Sheets that contain selenium, calculated effective hole mass and band gap

Values of effective hole mass and band gap for 6 sheets that contain selenium are given below. They were calculated with CP2K at the LDA level. Relaxation of the structures was done earlier with r2SCAN+D3(BJ), not with the method used here.

```
crystal            form  hole mass (mₑ)  band gap (eV)
Ga2TeSe    single layer             0.2           1.17
In4TeSeS2      2 layers             0.3           0.71
ScSiSe3    single layer             0.3           1.23
Sn3Se5S        2 layers             0.3           0.61
GaSe           2 layers             2.2           1.38
Ga4Se3S        4 layers             3.0           1.07
```

The effective hole mass does not follow the band gap in any clear way in these data. Splitting the table, the 3 crystals that contain gallium average 1.8 mₑ in effective hole mass. The others average 0.3 mₑ. Ga4Se3S has the largest effective hole mass in the table, at 3.0 mₑ. Ga2TeSe has the smallest, at 0.2 mₑ.